Single layers: mean nearest-neighbour distance and energy above the bulk

Below are 12 single layers. Their mean nearest-neighbour distance and energy above the bulk come from calculations with MACE-MPA-0+D3(BJ) in MACE.

\begin{tabular}{lrr}
\hline
crystal & mean nearest-neighbour distance (Å) & energy above the bulk (J/m²) \\
\hline
Li2TeO3 & 1.89 & 0.4 \\
TiRhCl6 & 2.39 & 0.3 \\
MoS2 & 2.41 & 0.6 \\
WMo3Se4S4 & 2.45 & 0.5 \\
GeSeS & 2.47 & 0.5 \\
AlIn2Se3 & 2.52 & 0.2 \\
WMo2Se6 & 2.53 & 0.5 \\
GaIn3Se4 & 2.60 & 0.3 \\
In6Te2Se3S & 2.67 & 0.3 \\
Bi2Sb2Te3S3 & 2.83 & 0.4 \\
Bi3SbTe4Se2 & 2.99 & 0.5 \\
Sb4Te5Se & 2.99 & 0.5 \\
\hline
\end{tabular}

For these crystals, the energy above the bulk does not follow the mean nearest-neighbour distance in any clear way. For mean nearest-neighbour distance, TiRhCl6 and MoS2 are almost equal (2.39 Å and 2.41 Å). For energy above the bulk, they are clearly apart (0.3 J/m² and 0.6 J/m²).